### The volume per atom and density of crystals that contain chlorine

Here are the volume per atom and density I calculated for 16 crystals that contain chlorine, using WC as implemented in Quantum ESPRESSO 7.5.

| crystal | structure | volume per atom (Å³) | density (g/cm³) |
|---|---|---|---|
| LaAgNCl | R3m | 19.795 | 6.2 |
| Ba2BiSbCl2O4 | Amm2 | 20.997 | 5.9 |
| BaSbClO2 | Cmcm | 20.505 | 5.3 |
| Tl2SnCl6 | Fm-3m | 26.611 | 5.1 |
| La2Br3Cl3 | P-6 | 27.934 | 4.6 |
| BaSrNCl | R3m | 24.587 | 4.6 |
| NaAgBrCl | R3m | 22.881 | 4.5 |
| CsTlSnCl6 | F-43m | 28.604 | 4.3 |
| Cs2LaAgCl6 | Fm-3m | 31.865 | 3.8 |
| CsCl | rock salt | 41.322 | 3.4 |
| Rb2LaAgCl6 | Fm-3m | 31.529 | 3.3 |
| Li2BrCl | R-3m | 18.121 | 3.0 |
| K2LaAgCl6 | Fm-3m | 31.299 | 2.9 |
| LiCl | rock salt | 16.325 | 2.2 |
| NaLiCl2 | P4/mmm | 19.778 | 2.1 |
| KCl | rock salt | 30.756 | 2.0 |

The density ranges from 2.0 g/cm³ for KCl up to 6.2 g/cm³ for LaAgNCl. The density and the volume per atom do not seem to be connected in any obvious way here. Density is the mean atomic mass divided by the volume per atom. With the mass in u and the volume in Å³, multiplying by 1.6605 gives the density in g/cm³. Take K2LaAgCl6 2.9 g/cm³, Rb2LaAgCl6 3.3 g/cm³, Cs2LaAgCl6 3.8 g/cm³, where one element moves down its group and the rest stay the same. The density goes up at every step.